# Calculated values of longitudinal speed of sound, lattice parameter c and Poisson's ratio for a set of crystals of space group I-4 that contain selenium

The table below lists the longitudinal speed of sound, lattice parameter c and Poisson's ratio of 7 crystals of space group I-4 that contain selenium, all calculated with SevenNet-0 in SevenNet.

```
crystal	longitudinal speed of sound (km/s)	c (Å)	Poisson's ratio
ZnAlGaSe4	3.76	11.05	0.269
AlGaCdSe4	3.25	11.02	0.269
MgAlGaSe4	3.83	11.00	0.276
MgGa2Se4	3.61	11.03	0.277
Ga2CuAgSe4	3.72	11.33	0.357
Ga4Ge2SeS	3.42	11.38	0.379
TlCu2BSe4	3.48	11.30	0.400
```

As a rule of thumb for this set, the higher the Poisson's ratio, the larger the lattice parameter c, with some exceptions. One exception is MgAlGaSe4. Its Poisson's ratio is higher than that of ZnAlGaSe4 (0.276 against 0.269), yet its lattice parameter c is smaller (11.00 Å against 11.05 Å). If you sort by lattice parameter c, Ga4Ge2SeS comes out on top with 11.38 Å, while MgAlGaSe4 sits at the bottom with 11.00 Å.